Listed below are 7 crystals of space group P-42m together with their formation energy, minimum direct gap, lattice parameter c and density, as calculated with WC in GPAW.

| crystal | formation energy (eV/atom) | minimum direct gap (eV) | c (Å) | density (g/cm³) |
|---|---|---|---|---|
| GaInB2N4 | −0.28 | 1.78 | 4.46 | 5.896 |
| Sc2GaInN4 | −0.93 | 1.88 | 4.76 | 4.950 |
| YAlGa2N4 | −0.86 | 2.11 | 4.62 | 5.037 |
| Al2GaInN4 | −0.80 | 1.84 | 4.57 | 5.113 |
| AlGaB2As4 | 0.00 | 0.61 | 5.41 | 4.818 |
| AlGaB2P4 | −0.23 | 0.58 | 5.21 | 3.199 |
| Y2GaInN4 | −0.80 | 0.44 | 4.91 | 5.572 |

On the whole, the lattice parameter c is smaller in crystals whose density is higher, although not in every case. Compare Y2GaInN4 with YAlGa2N4. Although Y2GaInN4 has the higher density (5.572 g/cm³ versus 5.037 g/cm³), its lattice parameter c of 4.91 Å is larger than that of YAlGa2N4, which is 4.62 Å. For the 4 crystals that contain indium, the density averages 5.383 g/cm³. The other crystals in the table average 4.351 g/cm³.